# Results for crystals that contain potassium: density and volume per atom

The density and volume per atom of 11 crystals that contain potassium are listed below. They were computed with MACE, using MACE-MPA-0+D3(BJ). Some of these crystals exist only on paper. Calculations like these do not show whether they can be made.

| crystal | structure | density (g/cm³) | volume per atom (Å³) |
|---|---|---|---|
| KNO2 | Cm | 1.9 | 18.6 |
| KBiS2 | Imma | 5.1 | 25.5 |
| KTi2BiO6 | I-42m | 6.2 | 11.7 |
| KCl | rock salt | 2.0 | 30.9 |
| K2Pb3C3O9F2 | P6_3/mmc | 5.2 | 15.4 |
| KScTeS | R3m | 3.8 | 26.5 |
| KZr2BiO6 | P4/mmm | 6.1 | 14.4 |
| KLaTiO4 | P4/nmm | 4.8 | 14.2 |
| K2PtI3Br | Amm2 | 4.5 | 39.0 |
| KO | P-62m | 2.5 | 18.1 |
| K3TaNb2O9 | Amm2 | 5.3 | 13.2 |

Of all crystals in the table, K2PtI3Br has the largest volume per atom, at 39.0 Å³. The smallest volume per atom belongs to KTi2BiO6, at 11.7 Å³. Most crystals with a larger volume per atom have a lower density. The rule is not strict. K2PtI3Br does not fit the pattern when set beside KNO2. Its volume per atom is larger (39.0 Å³ against 18.6 Å³). Its density is higher (4.5 g/cm³ against 1.9 g/cm³). K2PtI3Br has the larger volume per atom, yet it is the denser of the two. The reason is the mean atomic mass, 105 u for K2PtI3Br and 21 u for KNO2. The heavier atoms more than make up for the extra volume. KBiS2 and KO also depart from the trend. With 25.5 Å³, KBiS2 has a larger volume per atom than KO, which has 18.1 Å³. The density of KBiS2 (5.1 g/cm³) is still higher than the density of KO (2.5 g/cm³). The atoms of KBiS2 are heavier on average than those of KO, at 78 u against 28 u. This outweighs the larger volume per atom of KBiS2. So KBiS2 is the denser crystal.